# Table of Young's modulus, bulk modulus and minimum optical phonon frequency for crystals that contain silicon

PET-OMat-S calculations in UPET gave the Young's modulus, bulk modulus and minimum optical phonon frequency listed here for 15 crystals that contain silicon.

| crystal | Young's modulus (GPa) | bulk modulus (GPa) | min. optical phonon at Γ (cm⁻¹) |
|---|---|---|---|
| HfSi5N8 (R-3m) | 459 | 248 | 110.0 |
| W2MoSi6 (Fmmm) | 379 | 211 | 137.6 |
| HfSi5SnC5 (P3m1) | 289 | 153 | 63.0 |
| NbSi4C5 (R3m) | 252 | 197 | 79.5 |
| Co3RuSi3Ge (R3) | 244 | 196 | 144.2 |
| Hf5SiN8 (F-43m) | 240 | 214 | 45.2 |
| ZrTi2VSi6Ge2 (C2) | 233 | 134 | 138.2 |
| ZrTiSi2 (Pmn2_1) | 218 | 140 | 156.2 |
| Hf2CoNi3Si4 (C222) | 195 | 177 | 95.3 |
| NiMoSiGe (P2_1/m) | 165 | 155 | 86.9 |
| ZrRuSi2 (Pmn2_1) | 156 | 170 | 69.7 |
| Si5Ge (I-4m2) | 141 | 83 | 118.8 |
| Si3P4 (P-43m) | 134 | 71 | 167.4 |
| Si8GeSn3 (Cm) | 72 | 54 | 21.8 |
| SiGeS4 (I-4) | 39 | 22 | 95.7 |

In most cases, a crystal with a higher bulk modulus also has a higher Young's modulus. ZrRuSi2 and ZrTi2VSi6Ge2 are an exception. With 170 GPa against 134 GPa, ZrRuSi2 has the higher bulk modulus, yet its Young's modulus of 156 GPa is lower than the 233 GPa of ZrTi2VSi6Ge2.

The bulk modulus averages 107 GPa among the 6 crystals that contain germanium and 176 GPa among the rest. HfSi5N8 tops the table in bulk modulus with 248 GPa, while SiGeS4 is at the bottom with 22 GPa.